The table below gives the surface energy and mean nearest-neighbour distance of 9 films with (10-10) faces. All values come from PET-OMAD-S calculations carried out in UPET.

| crystal | crystal structure | film | surface energy (J/m²) | mean nearest-neighbour distance (Å) |
|---|---|---|---|---|
| Ta2NbN3(10-10) | P-62m | 13.3 Å | 3.140 | 2.157 |
| Ti2VCN2(10-10) | P-3m1 | 5.2 Å | 3.048 | 1.923 |
| VMoC2(10-10) | R-3m | 3.5 Å | 2.570 | 1.991 |
| ScCuSi(10-10) | P-62m | 11.0 Å | 1.941 | 2.536 |
| Hf(10-10) | hcp | 5.5 Å | 1.756 | 2.971 |
| ZrAl2(10-10) | P6_3/mmc | 4.6 Å | 1.720 | 2.713 |
| PtSb2(10-10) | P-3m1 | 6.9 Å | 0.792 | 2.619 |
| Mg5In(10-10) | P-62m | 14.4 Å | 0.731 | 3.115 |
| HgTe(10-10) | P3_121 | 10.4 Å | 0.247 | 2.741 |

The mean nearest-neighbour distance spans a range from 1.923 Å for Ti2VCN2(10-10) to 3.115 Å for Mg5In(10-10). The surface energy and the mean nearest-neighbour distance largely run against each other: where the surface energy is higher, the mean nearest-neighbour distance is usually smaller. One exception concerns Hf(10-10) and PtSb2(10-10): Hf(10-10) has the higher surface energy, 1.756 J/m² compared with 0.792 J/m², but its mean nearest-neighbour distance, 2.971 Å, is larger than the 2.619 Å of PtSb2(10-10).